Calculations with PBE+SOC in Elk were carried out for 11 crystals of two elements, and the resulting minimum direct gaps are collected in the table. Geometries were taken from a previous relaxation with PBEsol. The mean atomic mass in the table is not a result of the calculations but follows directly from the formula.

```
crystal    structure  minimum direct gap (eV)  mean atomic mass (u)
BaSe       rock salt                     1.96                   108
SrSe       rock salt                     2.61                    83
SnS        rock salt                     0.17                    75
AlSb     zinc blende                     1.28                    74
CaSe       rock salt                     2.82                    60
MgSe       rock salt                     2.47                    52
BaH2        fluorite                     1.95                    46
RbH        rock salt                     2.90                    43
CaCl2       fluorite                     4.84                    37
MgS        rock salt                     3.80                    28
CaF2        fluorite                     7.65                    26
```

Where a crystal has a larger minimum direct gap than another, its mean atomic mass is in most cases lower. Exceptions exist, such as SrSe compared with BaH2. The minimum direct gap of SrSe (2.61 eV) is larger than that of BaH2 (1.95 eV), but its mean atomic mass (83 u) is higher than 46 u. When only the 3 crystals that contain calcium are considered, the mean minimum direct gap is 5.10 eV. The rest average 2.14 eV. The smallest minimum direct gap is obtained for SnS (0.17 eV) and the largest minimum direct gap for CaF2 (7.65 eV). BaSe and BaH2 have almost the same minimum direct gap (1.96 eV and 1.95 eV), but clearly differ in mean atomic mass (108 u and 46 u).